# Values of formation energy, density and volume per atom across crystals of space group Pmm2 that contain silicon

Below are calculated formation energy, density and volume per atom for 11 crystals of space group Pmm2 that contain silicon. The method throughout is PET-OMat-S, and the code is UPET 0.3.1. No calculation is needed for the mean atomic mass: it follows from the chemical formula.

| crystal | formation energy (eV/atom) | density (g/cm³) | volume per atom (Å³) | mean atomic mass (u) |
|---|---|---|---|---|
| Ti2Ni3PdSi2 | −0.601 | 7.01 | 12.9 | 54.3 |
| ZrNiSi2 | −0.489 | 5.61 | 15.2 | 51.5 |
| ZrTi2NbSi4 | −0.484 | 5.07 | 16.1 | 49.0 |
| CoNiSi2 | −0.452 | 6.32 | 11.4 | 43.4 |
| Zr5Ta3Si8 | −0.423 | 7.24 | 17.5 | 76.5 |
| Ti2NbVSi4 | −0.404 | 4.93 | 14.8 | 44.0 |
| Co7PdSi4 | −0.366 | 7.71 | 11.3 | 52.6 |
| Hf4Ta3VSi8 | −0.345 | 9.54 | 16.7 | 95.8 |
| NiPdSiGe | −0.327 | 7.96 | 13.9 | 66.5 |
| ZrTa3Si4 | −0.311 | 9.29 | 16.7 | 93.3 |
| Nb4ZnAl6Ag2Si3 | −0.275 | 5.84 | 16.0 | 56.2 |

No crystal in the table has a density above that of Hf4Ta3VSi8 (9.54 g/cm³) or below that of Ti2NbVSi4 (4.93 g/cm³). There is a rough trend in the table: a higher mean atomic mass mostly comes with a higher density. For ZrNiSi2 and CoNiSi2 the rule breaks down. The mean atomic mass is 51.5 u for ZrNiSi2 and 43.4 u for CoNiSi2, while the density is 5.61 g/cm³ for ZrNiSi2 and 6.32 g/cm³ for CoNiSi2, so the density of ZrNiSi2 is lower. It may look odd that ZrNiSi2 is less dense than CoNiSi2 while its atoms are heavier. The explanation is the volume per atom: 15.2 Å³ for ZrNiSi2 against 11.4 Å³ for CoNiSi2. Since density is mean atomic mass over volume per atom, the extra room more than makes up for the heavier atoms. The 3 crystals that contain tantalum have a mean density of 8.69 g/cm³. The others average 6.31 g/cm³.